The table lists the band gaps of 6 crystals that contain hafnium, which we calculate with LDA in FLEUR MaX-R8.1. We first relax all structures with r2SCAN and then run the calculations on them. We compute the mean atomic mass from the formula rather than from the simulations.

```
crystal             band gap (eV)  mean atomic mass (u)
Zr3HfO8 (I-42m)               4.0                 48.35
HfTiO4 (P4/mmm)               1.3                 48.39
Ba2ZrHfO6 (Fm-3m)             3.3                 64.04
Hf5P4C (I4/m)                 0.0                102.84
HfIr3 (Cu3Au type)            0.0                188.79
HfAu2 (I4/mmm)                0.0                190.81
```

The mean atomic mass and the band gap tend to run in opposite directions: where the mean atomic mass is higher, the band gap is usually smaller. Ba2ZrHfO6 departs from this tendency. Its mean atomic mass is higher than that of HfTiO4 (64.04 u against 48.39 u), but its band gap is larger (3.3 eV against 1.3 eV).